**Point defects in crystals that contain magnesium: gap between filled and empty levels and maximum atomic spin moment**

Listed: gap between filled and empty levels and maximum atomic spin moment of 9 point defects in crystals that contain magnesium. All values were calculated with AM05 in VASP. The calculations used structures previously relaxed with r2SCAN.

| crystal | crystal structure | defect | gap between filled and empty levels (eV) | max. spin moment of an atom (μB) |
|---|---|---|---|---|
| Mg3BN3 | P4/mmm | B interstitial, cell of 57 atoms | 0.02 | 0.06 |
| MgCN2 | R-3m | Sb-doped, cell of 64 atoms | 0.47 | 0.31 |
| MgBe3O4 | I-42m | Ga-doped, cell of 64 atoms | 0.00 | 0.25 |
| MgCd2Hg3S6 | Cm | Hg vacancy (site 1 of 2), cell of 35 atoms | 0.00 | 0.00 |
| NaMgAs | P4/nmm | As interstitial, cell of 49 atoms | 0.00 | 0.14 |
| MgZnO2 | Pmc2_1 | Ag-doped, cell of 32 atoms | 0.06 | 0.31 |
| Mg2SiO4 | P-3m1 | B-doped, cell of 42 atoms | 0.26 | 0.24 |
| MgSe | wurtzite | P-doped, cell of 48 atoms | 0.26 | 0.27 |
| MgZn6Te2Se5 | R3m | Zn vacancy (site 2 of 6), cell of 41 atoms | 0.00 | 0.00 |

Averaged over the 3 crystals that contain oxygen, the maximum atomic spin moment is 0.27 μB. Over the remaining crystals it is 0.13 μB. Where the gap between filled and empty levels is larger, the maximum atomic spin moment is mostly larger too. An exception is the B interstitial in Mg3BN3: its gap between filled and empty levels is larger than that of Ga-doped MgBe3O4 (0.02 eV against 0.00 eV), yet its maximum atomic spin moment is smaller (0.06 μB against 0.25 μB).